The change in volume per atom, maximum atomic spin moment, distance to the site's neighbours and gap between filled and empty levels of 9 platinum-doped crystals were calculated with PBEsol. The program was Quantum ESPRESSO. The results are in the table.

| crystal | crystal structure | defect | change in volume (%) | max. spin moment of an atom (μB) | mean distance to neighbours (Å) | gap between filled and empty levels (eV) |
|---|---|---|---|---|---|---|
| Cs2NiO2 | I4/mmm | Pt-doped, cell of 25 atoms | 1.1 | 1.2 | 1.84 | 0.988 |
| Li2MnF5 | C2/c | Pt-doped, cell of 32 atoms | 2.0 | 3.1 | 1.98 | 0.959 |
| LiNbO3 | R3c | Pt-doped, cell of 40 atoms | −0.9 | 0.3 | 1.98 | 0.000 |
| Li3MnO2F2 | Cmmm | Pt-doped, cell of 32 atoms | 3.8 | 3.0 | 2.00 | 0.188 |
| RhBO3 | R-3c | Pt-doped, cell of 40 atoms | 1.3 | 0.3 | 2.06 | 0.000 |
| LiZn3SbO6 | R-3c | Pt-doped, cell of 44 atoms | 2.5 | 0.6 | 2.41 | 0.000 |
| NaHF2 | R-3m | Pt-doped, cell of 32 atoms | 1.9 | 0.7 | 2.46 | 1.126 |
| LiCl | rock salt | Pt-doped, cell of 32 atoms | 2.5 | 0.6 | 2.63 | 0.604 |
| RbLiSe | P4/nmm | Pt-doped, cell of 24 atoms | −0.3 | 0.4 | 2.64 | 0.000 |

Sort the crystals by gap between filled and empty levels. The maximum atomic spin moment then mostly grows as well. So a larger gap between filled and empty levels tends to mean a larger maximum atomic spin moment. The trend has exceptions. One is Pt-doped NaHF2. Its gap between filled and empty levels is 1.126 eV, above the 0.959 eV of Pt-doped Li2MnF5. But its maximum atomic spin moment, 0.7 μB, is smaller than the 3.1 μB of Pt-doped Li2MnF5. Split the table in two. The 3 crystals that contain fluorine have a mean gap between filled and empty levels of 0.758 eV. The rest have 0.265 eV.